### Crystals of space group R-3m: formation energy, Poisson's ratio and band gap

The following table gives the formation energy, Poisson's ratio and band gap of 6 crystals of space group R-3m. The values are results of PBE+D3(BJ) calculations carried out in GPAW 26.7.0.

```
crystal	formation energy (eV/atom)	Poisson's ratio	band gap (eV)
MgCl2	-2.020	0.26	5.574
GaS	-0.729	0.25	1.433
Sb2Te3	-0.123	0.24	0.000
MoS2	-0.759	0.17	0.000
Bi2S3	-0.482	0.24	0.539
In2S3	-0.667	0.26	0.484
```

Sorting the table by Poisson's ratio shows the band gap increasing for the most part. The tendency fails for In2S3 relative to GaS: the Poisson's ratio is higher for In2S3 (0.26, as against 0.25), whereas the band gap is smaller (0.484 eV, as against 1.433 eV).